### Crystals of space group P-6m2 that contain bromine: density, lattice parameter a and band gap

Calculations with r2SCAN+rVV10 in VASP were carried out for 6 crystals of space group P-6m2 that contain bromine. The table gives the resulting density, lattice parameter a and band gap. The mean atomic mass is derived from the formula alone and does not come from the calculations.

```
crystal,density (g/cm³),mean atomic mass (u),a (Å),band gap (eV)
ScPbPBr2,4.03,88.6,4.26,1.31
ScPbSbBr2,4.06,106.7,4.62,0.84
ScPbAsBr2,4.22,97.4,4.35,1.26
VMoP2Br2,4.75,61.4,3.49,0.00
In2BrN,5.18,80.9,3.60,0.00
ScV2BrN2,5.44,42.5,3.10,0.00
```

- Of the crystals in the table, ScPbSbBr2 has the largest lattice parameter a (4.62 Å) and ScV2BrN2 the smallest (3.10 Å).
- Sorting the table by the lattice parameter a gives precisely the same order as sorting it by the mean atomic mass.
- For the 3 entries that contain lead, the lattice parameter a averages 4.41 Å. The remaining entries average 3.40 Å.